Worked example: minimum direct gap, ionisation energy and electron affinity of films that contain carbon

The minimum direct gap, ionisation energy and electron affinity of 10 films that contain carbon were calculated with PBE. The program was GPAW. The results are in the table. The structures used here come from an earlier relaxation with PBEsol.

| crystal | crystal structure | film | minimum direct gap (eV) | ionisation energy (eV) | electron affinity (eV) |
|---|---|---|---|---|---|
| NaC(110) | I4_1/acd | 7.1 Å | 3.393 | 4.919 | 1.56 |
| CaMgC2N4(010) | C2/m | 5.2 Å | 2.859 | 4.410 | 1.71 |
| Li4PC2N3(110) | Amm2 | 6.0 Å | 2.973 | 4.724 | 1.75 |
| SiC(10-10) | wurtzite | 16.0 Å, H-capped | 2.936 | 4.835 | 2.22 |
| ZrSiC2(10-10) | P6_3mc | 8.5 Å | 0.417 | 3.106 | 2.95 |
| CO2(001) | P4_12_12 | 4.2 Å | 5.549 | 8.732 | 3.32 |
| Al5GaSeC3S2(10-10) | – | 10 Å, Ga at the surface | 1.488 | 4.932 | 3.45 |
| Al5InSeC3S2(10-10) | – | 10 Å, In at the surface | 0.949 | 4.433 | 3.53 |
| Si4Ge3SnC2(010) | Cm | 3.6 Å | 0.897 | 4.754 | 3.90 |
| Si3GeC2(100) | Imm2 | 8.0 Å | 0.349 | 5.081 | 4.86 |

Crystals with a larger minimum direct gap mostly have a smaller electron affinity. The trend has exceptions. One is CO2(001). Its minimum direct gap is 5.549 eV, above the 2.859 eV of CaMgC2N4(010). But its electron affinity, 3.32 eV, is larger than the 1.71 eV of CaMgC2N4(010). Of all the crystals, CO2(001) has the largest minimum direct gap. It is 5.549 eV. At the other end stands Si3GeC2(100), with 0.349 eV.